### Calculated maximum atomic spin moment and maximum gap near the Fermi level of point defects in crystals that contain germanium

What follows is a table of maximum atomic spin moment and maximum gap near the Fermi level for 7 point defects in crystals that contain germanium, computed with VASP 6.6.1 at the r2SCAN level. The calculations start from crystal structures that had previously been relaxed with PBEsol.

```json
[
  {"crystal": "GeC3O8", "crystal structure": "C2", "defect": "Ga-doped, cell of 24 atoms", "max. spin moment of an atom (μB)": 0.2, "max. gap near the Fermi level (eV)": 4.87},
  {"crystal": "HfGe5N8", "crystal structure": "I-4", "defect": "N vacancy (next to 2 Ge and 1 Hf), cell of 27 atoms", "max. spin moment of an atom (μB)": 0.1, "max. gap near the Fermi level (eV)": 0.77},
  {"crystal": "SiGeO4", "crystal structure": "Pmmm", "defect": "25% Fe", "max. spin moment of an atom (μB)": 1.7, "max. gap near the Fermi level (eV)": 0.96},
  {"crystal": "Mg2TiGeO6", "crystal structure": "R3", "defect": "Ga-doped, cell of 40 atoms", "max. spin moment of an atom (μB)": 0.1, "max. gap near the Fermi level (eV)": 3.79},
  {"crystal": "GeSn3O8", "crystal structure": "Immm", "defect": "Sn vacancy (site 2 of 2), cell of 23 atoms", "max. spin moment of an atom (μB)": 0.6, "max. gap near the Fermi level (eV)": 1.03},
  {"crystal": "Si2GeSnO8", "crystal structure": "Pm", "defect": "Bi-doped, cell of 48 atoms", "max. spin moment of an atom (μB)": 0.2, "max. gap near the Fermi level (eV)": 1.58},
  {"crystal": "NaTaGeO5", "crystal structure": "C2/c", "defect": "Ta vacancy, cell of 31 atoms", "max. spin moment of an atom (μB)": 1.0, "max. gap near the Fermi level (eV)": 2.17}
]
```

No clear trend connects the maximum atomic spin moment with the maximum gap near the Fermi level here.